# Mean nearest-neighbour distance, formation energy and transverse speed of sound of crystals that contain tungsten

Using r2SCAN as implemented in VASP 6.6.1, we obtain the mean nearest-neighbour distance, formation energy and transverse speed of sound of 7 crystals that contain tungsten, shown in the table.

```
crystal	structure	mean nearest-neighbour distance (Å)	formation energy (eV/atom)	transverse speed of sound (km/s)
WTeO6	P4/mmm	1.8859	-1.5724	4.8
WSiGe	I4mm	2.6167	-0.0603	4.1
TaW2N3	R32	2.2023	-0.5641	3.6
WN	WC type	2.1888	-0.1631	3.4
W3P2N	R32	2.3511	-0.1012	2.9
Cu7W	Fm-3m	2.5891	0.3620	2.3
NbW	CsCl type	2.7971	-0.0409	2.3
```

A higher formation energy largely goes together with a lower transverse speed of sound, though not for every pair of crystals. The tendency does not hold for WSiGe and WN. With a formation energy of -0.0603 eV/atom, WSiGe exceeds WN (-0.1631 eV/atom) in this respect, but its transverse speed of sound of 4.1 km/s is higher than that of WN, which is 3.4 km/s.